Calculations with PBE in CP2K 2026.2 gave the effective hole mass, band gap and effective electron mass shown here. The set covers 6 crystals of four elements. The input structures had been relaxed with PBEsol first. The mean atomic mass is not a calculated result. It follows from the formula.

```
crystal      structure  hole mass (mₑ)  band gap (eV)  electron mass (mₑ)  mean atomic mass (u)
ScInSi2O7           C2            2.35            3.7                0.54                    30
Si2GeSnO8         P3m1            2.00            2.4                0.55                    31
YGa2InO6         P-3m1            1.98            1.9                0.30                    44
Al2Ga3InP6       P-4m2            0.26            1.4                0.35                    47
Al4In3As4P3        R3m            0.24            0.9                0.09                    60
Ti4Pt4Sn3Pb      P-43m            0.72            0.8                0.60                   128
```

Sorted by band gap, the crystals fall in exactly the reverse order of the sort by mean atomic mass. There is no exception. The band gaps here come from PBE. They are usually smaller than measured values.